**Summary of Poisson's ratio and mean nearest-neighbour distance for crystals that contain iron**

We calculated the Poisson's ratio and mean nearest-neighbour distance of 6 crystals that contain iron with EAM, using LAMMPS, and the results are given below.

<table>
<tr><th>crystal</th><th>structure</th><th>Poisson's ratio</th><th>mean nearest-neighbour distance (Å)</th></tr>
<tr><td>FePd</td><td>CsCl type</td><td>0.3843</td><td>2.58</td></tr>
<tr><td>Fe5Ni</td><td>P-3m1</td><td>0.3672</td><td>2.54</td></tr>
<tr><td>Fe2Co3Ni6Pt</td><td>Pm</td><td>0.3350</td><td>2.48</td></tr>
<tr><td>Fe6CoNi</td><td>P4/mmm</td><td>0.3199</td><td>2.47</td></tr>
<tr><td>Fe7Pt</td><td>Cmmm</td><td>0.3093</td><td>2.46</td></tr>
<tr><td>Fe6Co6NiPt</td><td>P4mm</td><td>0.3402</td><td>2.45</td></tr>
</table>

As a tendency, crystals with a higher Poisson's ratio also showed a larger mean nearest-neighbour distance. This did not hold for Fe6Co6NiPt and Fe6CoNi. Fe6Co6NiPt had a higher Poisson's ratio (0.3402, against 0.3199 for Fe6CoNi), and yet its mean nearest-neighbour distance was smaller: 2.45 Å against 2.47 Å. Of all entries, the mean nearest-neighbour distance was largest for FePd (2.58 Å) and smallest for Fe6Co6NiPt (2.45 Å).